## Table of calculated shear modulus and effective electron mass for crystals that contain gold

Calculations with PBEsol in VASP were carried out for 18 crystals that contain gold. The table gives the resulting shear modulus and effective electron mass.

\begin{tabular}{lrr}
\hline
crystal & shear modulus (GPa) & electron mass (mₑ) \\
\hline
Au2Se (Pn-3m) & 2 & 0.32 \\
CsAu3O2 (P-3m1) & 4 & 0.78 \\
NaAuO (Cmme) & 6 & 0.89 \\
CsAuBr3 (I4/mmm) & 7 & 0.12 \\
CsAu (CsCl type) & 8 & 0.22 \\
K4AgAuSb2 (C2/m) & 10 & 0.32 \\
Rb4KNaAu2O2 (P4/mmm) & 12 & 0.33 \\
K4AgAuAs2 (C2/m) & 12 & 0.31 \\
Rb2NaAuO (P4/mmm) & 13 & 0.33 \\
K5NaAu2O2 (I4/mmm) & 14 & 0.35 \\
KNa5Au2O2 (I4/mmm) & 19 & 0.26 \\
Na6AgAuO2 (Fm-3m) & 20 & 0.20 \\
KAuO2 (P2\_1/c) & 24 & 0.81 \\
Sr2AgAuO4 (C2/m) & 33 & 1.33 \\
AuIrS2 (R-3m) & 39 & 0.37 \\
NaSr2AuO4 (P4/mmm) & 50 & 0.65 \\
HfGaAu (half-Heusler) & 56 & 0.36 \\
HfAlAu (half-Heusler) & 64 & 0.31 \\
\hline
\end{tabular}

Of the crystals in the table, Sr2AgAuO4 has the largest effective electron mass at 1.33 mₑ, and CsAuBr3 the smallest at 0.12 mₑ. The shear modulus and the effective electron mass do not appear to be related in any systematic way here.

The calculations give no indication of whether each of these crystals can be produced. Some of them have so far been described only in theory.